### Mean nearest-neighbour distance and maximum atomic spin moment across films that contain chromium

We calculate the mean nearest-neighbour distance and maximum atomic spin moment of 11 films that contain chromium with PBEsol in GPAW 26.7.0 and collect the values in the table below.

| crystal | crystal structure | film | mean nearest-neighbour distance (Å) | max. spin moment of an atom (μB) |
|---|---|---|---|---|
| VCr2O6(001) | P4_2/mnm | 8.6 Å | 1.7932 | 2.169 |
| CrPbO4(010) | Cmmm | 10.1 Å | 1.9473 | 2.036 |
| HfTaCrN3(010) | Imm2 | 6.5 Å | 2.0922 | 2.643 |
| NaCrS2(11-20) | P-3m1 | 7.0 Å | 2.4042 | 2.737 |
| Cr5Ni2(001) | – | 10 Å, Ni at the surface | 2.4098 | 0.536 |
| CrCdTeS(11-20) | P3m1 | 5.7 Å | 2.4303 | 3.158 |
| KCrS2(11-20) | R-3m | 7.2 Å | 2.4986 | 2.802 |
| CrPtSbAs(10-10) | – | 7 Å, As at the surface | 2.6110 | 2.952 |
| CrCdTe2(010) | R3m | 6.7 Å | 2.6610 | 3.476 |
| Mn3CrTe4(10-10) | P-3m1 | 3.6 Å | 2.7499 | 3.635 |
| CrSn2(0001) | P6_222 | 9.9 Å | 2.7820 | 3.130 |

A larger maximum atomic spin moment tends to go with a larger mean nearest-neighbour distance. VCr2O6(001) and Cr5Ni2(001) go against this tendency: VCr2O6(001) has the larger maximum atomic spin moment (2.169 μB against 0.536 μB), yet its mean nearest-neighbour distance is smaller (1.7932 Å against 2.4098 Å). Averaged over the 3 crystals that contain tellurium, the maximum atomic spin moment is 3.423 μB. The remaining crystals average 2.376 μB.